Calculated band gap, formation energy and volume per atom of crystals of space group Cmcm that contain oxygen

With LDA in SIESTA, the band gap, formation energy and volume per atom were calculated for 10 crystals of space group Cmcm that contain oxygen, and the table collects the results. The column of mean atomic mass is derived from the formula rather than calculated.

| crystal | band gap (eV) | formation energy (eV/atom) | mean atomic mass (u) | volume per atom (Å³) |
|---|---|---|---|---|
| Pb3SeO6 | 1.22 | -1.030 | 79.66 | 18.298 |
| WO3 | 0.95 | -2.533 | 57.96 | 13.628 |
| CuAgO | 0.76 | -0.356 | 62.47 | 12.510 |
| CaSO4 | 6.12 | -2.537 | 22.69 | 11.974 |
| LiCuO | 0.83 | -1.228 | 28.83 | 11.917 |
| Al2SnO5 | 3.18 | -2.771 | 31.58 | 10.853 |
| CaRuO3 | 0.00 | -2.318 | 37.83 | 10.651 |
| Al2SiO5 | 5.90 | -3.276 | 20.26 | 9.085 |
| MgGeO3 | 2.70 | -2.478 | 28.99 | 9.047 |
| CuO2 | 0.00 | -0.361 | 31.85 | 8.747 |

- As a tendency, crystals whose formation energy is higher have a smaller band gap.
- The tendency does not hold for Pb3SeO6 and CaRuO3: the formation energy of Pb3SeO6 is higher (-1.030 eV/atom against -2.318 eV/atom), but its band gap, 1.22 eV, is larger than that of CaRuO3, 0.00 eV.
- Although the formation energy of WO3 (-2.533 eV/atom) is close to that of CaSO4 (-2.537 eV/atom), their band gap differs clearly: 0.95 eV against 6.12 eV.
- Averaged over the 3 crystals that contain copper, the band gap is 0.53 eV, against 2.87 eV for the rest.

With LDA, calculated band gaps usually fall below measured values. Volumes from LDA are usually slightly smaller than measured ones, which makes the densities slightly too high.